Calculated change in volume per atom, distance to the site's neighbours and maximum gap near the Fermi level for point defects in crystals that contain bismuth

The table below lists 8 point defects in crystals that contain bismuth. For each crystal it gives the change in volume per atom, distance to the site's neighbours and maximum gap near the Fermi level. All values were calculated with PBEsol in the unnamed plane-wave code.

```
crystal    crystal structure                      defect  change in volume (%)  mean distance to neighbours (Å)  max. gap near the Fermi level (eV)
Li3Bi                  Fm-3m   S-doped, cell of 32 atoms                  -2.3                             2.70                               0.322
Bi2SeO2               I4/mmm                    7.69% Te                   0.8                             3.55                               0.372
InAg2BiS4             Pmn2_1                    6.25% Cl                  -0.3                             2.78                               0.620
BiFeO3                   R3c  Rh-doped, cell of 40 atoms                  -1.8                             2.09                               0.690
Bi2O3                   P31c  As-doped, cell of 40 atoms                  -1.0                             1.82                               1.475
TaBiO4                   P-1  Se-doped, cell of 24 atoms                   5.3                             2.54                               1.907
KBi2SbO6                  R3  As-doped, cell of 40 atoms                  -1.5                             1.88                               2.596
Li7BiO6                   R3   N-doped, cell of 28 atoms                   1.5                             2.09                               2.746
```

There is a tendency in the table. Crystals with a larger maximum gap near the Fermi level generally show a smaller distance to the site's neighbours. It holds for most crystals, but not necessarily for all. Be careful with this trend. For N-doped Li7BiO6, the maximum gap near the Fermi level is 2.746 eV and the distance to the site's neighbours is 2.09 Å. For As-doped Bi2O3, the maximum gap near the Fermi level is 1.475 eV and the distance to the site's neighbours is 1.82 Å. Here the larger maximum gap near the Fermi level comes with a distance to the site's neighbours that is larger.